The table below gives the density of states near the Fermi level, elastic constant C44, elastic constant C33 and shear modulus of 9 crystals that contain phosphorus, calculated with PBE in the unnamed plane-wave code.

| crystal | structure | DOS within 0.2 eV of the Fermi level (states/eV per atom) | C44 (GPa) | C33 (GPa) | shear modulus (GPa) |
|---|---|---|---|---|---|
| CaMgTi2P4 | P4/mmm | 0.327 | 40 | 208.4 | 50 |
| BaCaGa4P4 | P-3m1 | 0.042 | 43 | 118.1 | 43 |
| Sc5PN4 | R-3m | 0.170 | 119 | 324.8 | 111 |
| ZrCoP2 | P4/nmm | 0.641 | 76 | 265.9 | 85 |
| In2BSb2P | P3m1 | 0.140 | 25 | 113.8 | 24 |
| Li2AuP | P6_3/mmc | 0.076 | 21 | 89.1 | 28 |
| InBP2 | P3m1 | 0.104 | 40 | 245.8 | 43 |
| GaInSbP | R3m | 0.146 | 26 | 105.2 | 30 |
| Li2MnCoP2 | P-4m2 | 0.544 | 34 | 114.4 | 49 |

The shear modulus and the density of states near the Fermi level tend to rise together: crystals with a higher shear modulus mostly show a higher density of states near the Fermi level. For BaCaGa4P4 and In2BSb2P the tendency is reversed. The shear modulus is 43 GPa for BaCaGa4P4 and 24 GPa for In2BSb2P, while the density of states near the Fermi level is 0.042 states/eV per atom and 0.140 states/eV per atom, so that the density of states near the Fermi level of BaCaGa4P4 is lower despite its higher shear modulus. The density of states near the Fermi level is highest for ZrCoP2 and lowest for BaCaGa4P4, at 0.641 states/eV per atom and 0.042 states/eV per atom. It is worth keeping in mind that not all of these crystals are necessarily possible to make. Calculations like these cannot tell, and some exist only on paper.